# Table of substitution energy, change in volume per atom and distance to the site's neighbours for bismuth-doped crystals

The table lists the substitution energy, change in volume per atom and distance to the site's neighbours of 7 bismuth-doped crystals, calculated with LDA in GPAW 26.7.0.

```
crystal    crystal structure                                                               defect  substitution energy (eV)  change in volume (%)  mean distance to neighbours (Å)
InMo3Se3              P6_3/m                                           Bi-doped, cell of 28 atoms                     1.525                  -2.1                            3.297
Ge6SnPb                 P3m1                                           Bi-doped, cell of 32 atoms                     0.654                   2.4                            2.782
Cr2CdS4               spinel                                           Bi-doped, cell of 28 atoms                     1.808                   2.1                            2.594
SnO2                P4_2/mnm    Bi-doped, +3% biaxial strain in the (001) plane, cell of 24 atoms                     2.567                   1.8                            2.177
Si2Ge                   P3m1                                           Bi-doped, cell of 36 atoms                     1.571                   1.6                            2.627
Cd2TeSe                 P3m1                                           Bi-doped, cell of 36 atoms                     1.756                   0.3                            2.776
SrLi2GeS4              I-42m  Bi-doped, +0.8% biaxial strain in the (001) plane, cell of 32 atoms                     2.204                   2.0                            2.525
```

The substitution energy and the distance to the site's neighbours broadly move in opposite directions across the table. Compare Bi-doped InMo3Se3 and Bi-doped Ge6SnPb. The substitution energy is higher for Bi-doped InMo3Se3 (1.525 eV) than for Bi-doped Ge6SnPb (0.654 eV), while the distance to the site's neighbours is larger for Bi-doped InMo3Se3 (3.297 Å) than for Bi-doped Ge6SnPb (2.782 Å).